## Calculated band gap and effective hole mass for crystals of 5 elements

The table lists band gap and effective hole mass for 8 crystals of 5 elements. All values were calculated at the PBE level with ABINIT.

| crystal | band gap (eV) | hole mass (mₑ) |
|---|---|---|
| KBe2BO3F2 (R32) | 6.1 | 2.7 |
| Na2AlGaSi4O12 (C2) | 4.6 | 5.1 |
| Li2Al2SiGe3O12 (P1) | 3.6 | 2.4 |
| HfTiSiGeO8 (I-4m2) | 2.7 | 2.3 |
| ZrSi3GeSnN8 (Pm) | 1.9 | 1.9 |
| Al2CuAgSe2S2 (P1) | 1.2 | 0.5 |
| Sc3CuTeSeS3 (P-6) | 1.0 | 0.8 |
| YScAlGaN4 (P2/m) | 0.7 | 0.2 |

In most cases, the larger the effective hole mass, the larger the band gap. The tendency does not hold for Na2AlGaSi4O12 compared with KBe2BO3F2. Although Na2AlGaSi4O12 has the larger effective hole mass (5.1 mₑ, against 2.7 mₑ for KBe2BO3F2), its band gap of 4.6 eV is smaller than the 6.1 eV of KBe2BO3F2. The 4 crystals that contain oxygen have a mean effective hole mass of 3.1 mₑ. For the others, the mean is 0.8 mₑ.